Crystals of two elements: isotopically pure lattice thermal conductivity at 300 K and elastic constant C11

The table below lists the isotopically pure lattice thermal conductivity at 300 K and elastic constant C11 of 12 crystals of two elements. All values were calculated with PET-OMat-S+D3(BJ) in UPET 0.3.1.

\begin{tabular}{lrr}
\hline
crystal & lattice thermal conductivity at 300 K, single isotopes (W/(m K)) & C11 (GPa) \\
\hline
BN (zinc blende) & 1656.2 & 760.7 \\
GaP (zinc blende) & 125.2 & 129.0 \\
InN (wurtzite) & 114.2 & 211.0 \\
InP (zinc blende) & 66.9 & 89.0 \\
MgO (rock salt) & 60.9 & 300.4 \\
ZnO (zinc blende) & 60.5 & 161.4 \\
AlSb (zinc blende) & 43.1 & 78.6 \\
WSe2 (P6\_3/mmc) & 37.6 & 189.6 \\
GaAs (zinc blende) & 35.9 & 101.9 \\
BaS (rock salt) & 7.3 & 100.8 \\
InSe (P-6m2) & 6.9 & 62.9 \\
HgS (zinc blende) & 1.4 & 68.1 \\
\hline
\end{tabular}

The elastic constant C11 spans from 62.9 GPa for InSe to 760.7 GPa for BN. As a rule, where the elastic constant C11 is higher, the isotopically pure lattice thermal conductivity at 300 K is higher too. WSe2 and InP go against this tendency: WSe2 has the higher elastic constant C11 (189.6 GPa against 89.0 GPa), yet its isotopically pure lattice thermal conductivity at 300 K is lower, 37.6 W/(m K) against 66.9 W/(m K).